### Density, lattice parameter a and minimum direct gap in a set of crystals of space group Pmn2_1 that contain tellurium

We calculated the density, lattice parameter a and minimum direct gap of 7 crystals of space group Pmn2_1 that contain tellurium with r2SCAN, using the unnamed code. The results are summarized in the table. The mean atomic mass is not a result of the calculations. It follows directly from the formula.

\begin{tabular}{lrrrr}
\hline
crystal & mean atomic mass (u) & density (g/cm³) & a (Å) & minimum direct gap (eV) \\
\hline
HgCdTe2 & 142 & 6.668 & 4.652 & 0.27 \\
FeTeS & 72 & 6.906 & 3.656 & 0.93 \\
FeTeSe & 87 & 7.717 & 3.747 & 1.07 \\
OsTeSe & 132 & 10.510 & 3.952 & 1.20 \\
ZnCdTe2 & 108 & 5.658 & 4.452 & 1.37 \\
RuTeSe & 103 & 8.199 & 3.914 & 1.39 \\
In2TeS & 97 & 5.377 & 4.211 & 1.59 \\
\hline
\end{tabular}

On the whole, the lattice parameter a and the mean atomic mass rise together: a larger lattice parameter a mostly goes with a higher mean atomic mass. Compare ZnCdTe2 with OsTeSe: the lattice parameter a is 4.452 Å for ZnCdTe2 and 3.952 Å for OsTeSe, so ZnCdTe2 has the larger lattice parameter a. Its mean atomic mass, however, is lower, 108 u against 132 u. Of the crystals listed, 3 contain selenium. Their mean lattice parameter a is 3.871 Å, compared with 4.243 Å for the others. The largest lattice parameter a in the table belongs to HgCdTe2, at 4.652 Å, and the smallest to FeTeS, at 3.656 Å. Compare OsTeSe (lattice parameter a 3.952 Å, mean atomic mass 132 u) with RuTeSe (lattice parameter a 3.914 Å, mean atomic mass 103 u): the first property is nearly equal, the second is not.